### Maximum shift of a host atom and outward shift of the neighbours in point defects in crystals that contain niobium, calculated values

The table lists 14 point defects in crystals that contain niobium. For each crystal it gives the maximum shift of a host atom and outward shift of the neighbours. All values were calculated with GFN1-xTB in tblite 0.8.0.

```
crystal    crystal structure                                                      defect  max. shift of a host atom (Å)  mean outward shift of neighbours (Å)
Nb5Se4                  I4/m                 Nb vacancy (12-fold site), cell of 26 atoms                           0.22                                -0.040
NbSi3C4                  R3m                  Si vacancy (site 1 of 3), cell of 31 atoms                           0.47                                 0.292
NbWSeS3                    –                          W vacancy, sheet, cell of 35 atoms                           0.43                                -0.077
NbWS4                      –                   W-on-Nb antisite, sheet, cell of 36 atoms                           0.06                                -0.020
NbW2S6                     –      S-on-W antisite (site 1 of 2), sheet, cell of 27 atoms                           0.12                                 0.037
Nb                       bcc                                Nb vacancy, cell of 31 atoms                           0.03                                 0.002
NbWMo2S8                P3m1                   S vacancy (site 6 of 8), cell of 35 atoms                           0.15                                -0.118
NbWSe2S2                   –  Se vacancy (next to 2 Nb and 1 W), sheet, cell of 35 atoms                           0.27                                -0.100
NbSeS                      –                   S-on-Se antisite, sheet, cell of 36 atoms                           0.10                                -0.042
NbW2Se3S3                  –           Se vacancy (next to 3 W), sheet, cell of 26 atoms                           0.22                                -0.098
Nb7Ru                 I4/mmm                                Ru vacancy, cell of 31 atoms                           0.06                                 0.064
NbMoS4                 P-6m2                          S-on-Nb antisite, cell of 24 atoms                           0.58                                 0.000
NbW3S8                  Pmm2                   S vacancy (site 2 of 4), cell of 23 atoms                           0.19                                -0.135
NbS2                       –                          S vacancy, sheet, cell of 35 atoms                           0.41                                 0.409
```

In this table, the outward shift of the neighbours and the maximum shift of a host atom show no clear relation. The outward shift of the neighbours ranges from -0.135 Å to 0.409 Å. The low end is the S vacancy in NbW3S8. The high end is the S vacancy in NbS2.